## Calculated bulk modulus, Young's modulus and transverse speed of sound of crystals that contain aluminium

The table below gives the bulk modulus, Young's modulus and transverse speed of sound for 17 crystals that contain aluminium. All values were obtained from PET-OMat-S calculations carried out in UPET.

```
crystal         structure  bulk modulus (GPa)  Young's modulus (GPa)  transverse speed of sound (km/s)
SrAlPt              P-6m2                  54                  39.97                              1.46
Al3InAg4Se8            C2                  49                  42.49                              1.77
Ba4Y2ScAlSe10          Cm                  29                  40.36                              1.82
Al2Pt              I4/mcm                 138                  87.77                              1.93
AlCdAsSe              R3m                  54                  67.27                              2.37
Al2CuAsTe2          I-4m2                  56                  72.05                              2.44
AlCu3          Cu3Au type                 120                 123.49                              2.53
AlCoCu2              P3m1                 135                 147.83                              2.79
AlNiCuW              P4mm                 184                 216.68                              2.80
Al2SbAs              Pmm2                  56                  83.40                              2.92
Al4NiIr2Ru           Pmmm                 200                 289.55                              3.35
Al4As3N              Pmm2                  79                 113.25                              3.49
Al3Co2Ir           P4/mmm                 190                 275.03                              3.53
AlFe2SbO6              R3                 172                 206.48                              3.79
ZrAlC2             P4/mmm                 182                 270.98                              4.64
Al2PN                 R3m                 110                 153.57                              4.72
Al5Ga2N7              R3m                 184                 292.55                              5.42
```

The Young's modulus and the transverse speed of sound are positively correlated: where the Young's modulus is higher, the transverse speed of sound is usually higher too. This trend is not without exceptions. Al4NiIr2Ru has a higher Young's modulus than Al2PN (289.55 GPa against 153.57 GPa), yet its transverse speed of sound is lower (3.35 km/s against 4.72 km/s). Al4NiIr2Ru and Al5Ga2N7 have nearly the same Young's modulus (289.55 GPa and 292.55 GPa) but clearly different values of the transverse speed of sound (3.35 km/s and 5.42 km/s). Of all entries, the transverse speed of sound is highest for Al5Ga2N7, at 5.42 km/s, and lowest for SrAlPt, at 1.46 km/s. Separating the 3 crystals that contain nitrogen from the rest gives mean values of the transverse speed of sound of 4.54 km/s and 2.72 km/s, respectively. Not every crystal treated here is necessarily one that can be made, since calculations of this kind do not show this, and some exist only on paper.